### Calculated band gaps for crystals that contain germanium

Listed below are 13 crystals that contain germanium together with their band gaps, as obtained from calculations with HSE06 in VASP. Prior to these calculations, the structures had been relaxed with PBE. The mean atomic mass is obtained from the formula of each compound and is therefore not an outcome of the calculations.

```json
[
  {"crystal": "SiGeC4N8 (P-43m)", "mean atomic mass (u)": 18.6, "band gap (eV)": 5.59},
  {"crystal": "GeC2O6 (C2)", "mean atomic mass (u)": 21.4, "band gap (eV)": 6.17},
  {"crystal": "MgGeO3 (Cm)", "mean atomic mass (u)": 29.0, "band gap (eV)": 1.58},
  {"crystal": "Mg2GeSnO6 (R3)", "mean atomic mass (u)": 33.6, "band gap (eV)": 4.70},
  {"crystal": "ZrGeO4 (P-4m2)", "mean atomic mass (u)": 38.0, "band gap (eV)": 2.38},
  {"crystal": "Si9Ge5 (R3m)", "mean atomic mass (u)": 44.0, "band gap (eV)": 1.08},
  {"crystal": "HfGe2SnO8 (Cm)", "mean atomic mass (u)": 47.5, "band gap (eV)": 3.81},
  {"crystal": "Si3Ge2Sn (Imm2)", "mean atomic mass (u)": 58.0, "band gap (eV)": 0.84},
  {"crystal": "Hf2GeO6 (C222)", "mean atomic mass (u)": 58.4, "band gap (eV)": 5.88},
  {"crystal": "Ge4SnTe3Se2 (I4mm)", "mean atomic mass (u)": 95.0, "band gap (eV)": 0.57},
  {"crystal": "Ti3Pt3Si2Ge (P-6)", "mean atomic mass (u)": 95.3, "band gap (eV)": 0.00},
  {"crystal": "MgHg3Ge2Se8 (C2)", "mean atomic mass (u)": 100.2, "band gap (eV)": 1.33},
  {"crystal": "ScGeSbTe4 (I-4m2)", "mean atomic mass (u)": 107.1, "band gap (eV)": 0.00}
]
```

The band gap and the mean atomic mass show a broad tendency to run in opposite directions. Crystals with a larger band gap mostly have a lower mean atomic mass. The trend does not hold for all pairs. The band gap of Hf2GeO6 is larger than that of MgGeO3 (5.88 eV against 1.58 eV), but its mean atomic mass is higher (58.4 u against 29.0 u). For the rest of the table the mean band gap is 1.34 eV, whereas for the 6 crystals that contain oxygen it is 4.09 eV.